Sheets that contain zirconium: minimum direct gap, mean nearest-neighbour distance and energy above the bulk

Calculations with PBE+D3(BJ) in VASP 6.6.1 provide the minimum direct gap, mean nearest-neighbour distance and energy above the bulk of 8 sheets that contain zirconium, which are given in the table below.

| crystal | form | minimum direct gap (eV) | mean nearest-neighbour distance (Å) | energy above the bulk (J/m²) |
|---|---|---|---|---|
| ZrTiS6 | single layer | 0.6 | 2.2947 | 0.43 |
| ZrNCl | 2 layers | 2.1 | 2.3361 | 0.29 |
| Zr2PtSnS8 | single layer | 1.0 | 2.4721 | 0.40 |
| ZrHf2SeS5 | single layer | 1.0 | 2.5531 | 0.40 |
| ZrSnS4 | single layer | 0.9 | 2.5604 | 0.36 |
| ZrSe3 | single layer | 0.5 | 2.5605 | 0.43 |
| ZrPtSn2Se8 | 2 layers | 0.4 | 2.5809 | 0.38 |
| Zr2Se3S | 2 layers | 0.4 | 2.6199 | 0.45 |

In general, a larger mean nearest-neighbour distance goes together with a smaller minimum direct gap. Not every pair follows this pattern. For ZrHf2SeS5 the mean nearest-neighbour distance is 2.5531 Å and for ZrTiS6 it is 2.2947 Å, so ZrHf2SeS5 has the larger mean nearest-neighbour distance, yet the minimum direct gap of ZrHf2SeS5, 1.0 eV, is larger than the 0.6 eV of ZrTiS6. Zr2Se3S shows the largest mean nearest-neighbour distance in the table (2.6199 Å), while the smallest belongs to ZrTiS6 (2.2947 Å).